# Effective electron mass and minimum direct gap across crystals of four elements

The table lists the effective electron mass and minimum direct gap of 9 crystals of four elements. All values were calculated with BLYP in VASP 6.6.1. The structures come from an earlier relaxation with PBEsol.

```
crystal,electron mass (mₑ),minimum direct gap (eV)
NaLiIn2Se4 (C222_1),0.243,1.512
AlInCdO4 (R3m),0.245,1.292
Zn2Al3InO8 (R-3m),0.322,3.166
BaSrTi2O6 (Fm-3m),0.587,1.820
ScZn2Al3O8 (R-3m),0.375,3.870
LiGaSeS (Pmn2_1),0.278,0.828
ScBAsP (R3m),0.564,0.893
NaAuRe2O8 (I-4),0.755,1.256
Si3Ge3SnC (Cm),0.267,0.356
```

Sorting by effective electron mass leaves the minimum direct gap scattered without a visible pattern. Averaged over the 3 crystals that contain aluminium, the minimum direct gap is 2.776 eV. For the others it is 1.111 eV.